**Point defects in crystals that contain silicon: change in volume per atom, distance to the site's neighbours and maximum gap near the Fermi level**

We calculated the change in volume per atom, distance to the site's neighbours and maximum gap near the Fermi level of 10 point defects in crystals that contain silicon with r2SCAN, using VASP, and collected the results in the table below.

```
crystal  crystal structure                      defect  change in volume (%)  mean distance to neighbours (Å)  max. gap near the Fermi level (eV)
SiGeO4             P-42_1m  Sn-doped, cell of 24 atoms                   4.0                           1.9994                                 3.6
Si5SnN8                 Pm                     6.25% O                   1.7                           1.6814                                 1.7
Si7Ge5                  Cm                    7.14% Al                   1.0                           2.4511                                 0.6
FeSi                 P2_13  Ru-doped, cell of 32 atoms                   1.6                           2.5721                                 0.3
Ge2SiN4              I-42d   V-doped, cell of 28 atoms                   2.2                           1.8638                                 1.3
CdSiAs2              I-42d  Al-doped, cell of 32 atoms                  -0.8                           2.5013                                 1.0
Si3Sn                  R3m  Ga-doped, cell of 28 atoms                  -1.9                           2.3911                                 0.2
SiGe3O8               Pmmm  Bi-doped, cell of 36 atoms                   5.5                           2.0927                                 1.1
Ti5SiN8                I-4  Ga-doped, cell of 28 atoms                  -0.1                           1.9224                                 1.5
SiC                    R3m                    14.3% Sb                   7.6                           2.1751                                 1.0
```

By maximum gap near the Fermi level, Sn-doped SiGeO4 comes out on top with 3.6 eV and Ga-doped Si3Sn at the bottom with 0.2 eV. Crystals with a larger distance to the site's neighbours tend to have a smaller maximum gap near the Fermi level. Sn-doped SiGeO4 and V-doped Ge2SiN4 run the other way. The distance to the site's neighbours of Sn-doped SiGeO4, at 1.9994 Å, is larger than the 1.8638 Å of V-doped Ge2SiN4, yet the maximum gap near the Fermi level of Sn-doped SiGeO4 is larger, at 3.6 eV against 1.3 eV.